# Ionisation energy, electron affinity and minimum direct gap, computed for films with (100) faces

The table lists ionisation energy, electron affinity and minimum direct gap for 19 films with (100) faces. All values were calculated at the LDA level with SIESTA. The calculations use structures previously relaxed with PBEsol.

| crystal | crystal structure | film | ionisation energy (eV) | electron affinity (eV) | minimum direct gap (eV) |
|---|---|---|---|---|---|
| Al2O3(100) | C2/m | 11.5 Å | 7.3 | 3.0 | 4.494 |
| HfO2(100) | Pca2_1 | 7.8 Å | 7.4 | 3.5 | 3.936 |
| YAlO3(100) | Pnma | 5.3 Å | 6.0 | 2.7 | 3.356 |
| MgSiO3(100) | C2/m | 15.5 Å | 6.8 | 3.7 | 3.136 |
| Li3SbO4(100) | I4/mmm | 8.3 Å | 6.3 | 4.4 | 2.136 |
| Ga2O3(100) | C2/m | 11.9 Å | 7.4 | 5.2 | 2.119 |
| Si3Ge2Sn(100) | Imm2 | 4.0 Å, H-capped | 4.8 | 3.3 | 1.503 |
| CsNa3O2(100) | C2/m | 20.1 Å | 2.7 | 1.4 | 1.351 |
| Ga2AsCl(100) | Pmn2_1 | 8.0 Å | 5.4 | 4.2 | 1.307 |
| Ga3AsN2(100) | Imm2 | 5.1 Å | 5.4 | 4.5 | 1.306 |
| Zn3Hg2Te5(100) | I-4m2 | 8.8 Å | 5.1 | 3.9 | 1.230 |
| MgZnO2(100) | Pmmn | 9.0 Å | 4.8 | 3.9 | 0.968 |
| SiGe3(100) | P-4m2 | 13.9 Å, H-capped | 4.4 | 3.6 | 0.817 |
| Si5Sn(100) | I-4m2 | 7.9 Å, H-capped | 4.5 | 3.8 | 0.781 |
| TeSe5(100) | C2 | 5.3 Å | 6.0 | 5.6 | 0.767 |
| InB2P3(100) | Imm2 | 6.8 Å | 5.4 | 4.7 | 0.747 |
| YAgTe2(100) | P-42_1m | 10.4 Å | 5.3 | 4.8 | 0.502 |
| Sc3In2N5(100) | C2/m | 18.6 Å | 3.9 | 3.5 | 0.375 |
| Y2Sc3N5(100) | C2/m | 19.0 Å | 2.9 | 2.6 | 0.355 |

- The largest value of minimum direct gap belongs to Al2O3(100) (4.494 eV), the smallest to Y2Sc3N5(100) (0.355 eV).
- Ionisation energy and minimum direct gap tend to rise together across the table.
- One exception: ionisation energy is 5.4 eV for InB2P3(100) and 2.7 eV for CsNa3O2(100), while minimum direct gap is 0.747 eV for InB2P3(100) and 1.351 eV for CsNa3O2(100), so the minimum direct gap of InB2P3(100) is smaller despite its higher ionisation energy.
- Al2O3(100) and Ga2O3(100) have nearly the same ionisation energy (7.3 eV and 7.4 eV) but clearly different minimum direct gap (4.494 eV and 2.119 eV).
- Mean minimum direct gap: 2.687 eV for the 8 crystals that contain oxygen, 0.881 eV for the rest.